Calculations with PBEsol in ABINIT supplied the band gap, density and volume per atom for the 8 crystals of space group P4mm listed here. The column for mean atomic mass stands apart from the others, since it is obtained from the formula alone.

| crystal | band gap (eV) | density (g/cm³) | volume per atom (Å³) | mean atomic mass (u) |
|---|---|---|---|---|
| Al3PtRhIr | 0.0 | 11.6 | 13.677 | 95.2 |
| HfPbO3 | 2.2 | 10.3 | 14.017 | 86.7 |
| HfSnPb2O6 | 2.4 | 9.7 | 13.880 | 80.8 |
| Al3PtRhRu | 0.0 | 9.8 | 13.507 | 80.0 |
| LiNbSe3 | 0.0 | 4.0 | 27.657 | 67.4 |
| Sr2TiPbO6 | 0.8 | 6.2 | 14.120 | 52.6 |
| LiNbS3 | 0.0 | 2.7 | 24.167 | 39.2 |
| LiNbO3 | 1.8 | 4.0 | 12.407 | 29.6 |

Read row by row, the table suggests that the density mostly follows the mean atomic mass upward. The tendency does not hold everywhere. For HfSnPb2O6, the mean atomic mass is 80.8 u, above the 80.0 u of Al3PtRhRu, but the density of HfSnPb2O6, 9.7 g/cm³, is lower than that of Al3PtRhRu, 9.8 g/cm³. Replacing one element by its heavier neighbours in the same group does not move the density in a single direction: LiNbO3 4.0 g/cm³, LiNbS3 2.7 g/cm³, LiNbSe3 4.0 g/cm³. For the 3 members of the table that contain niobium, the mean density comes to 3.6 g/cm³. The other crystals reach a mean of 9.5 g/cm³. The highest density in the table belongs to Al3PtRhIr (11.6 g/cm³), the lowest to LiNbS3 (2.7 g/cm³).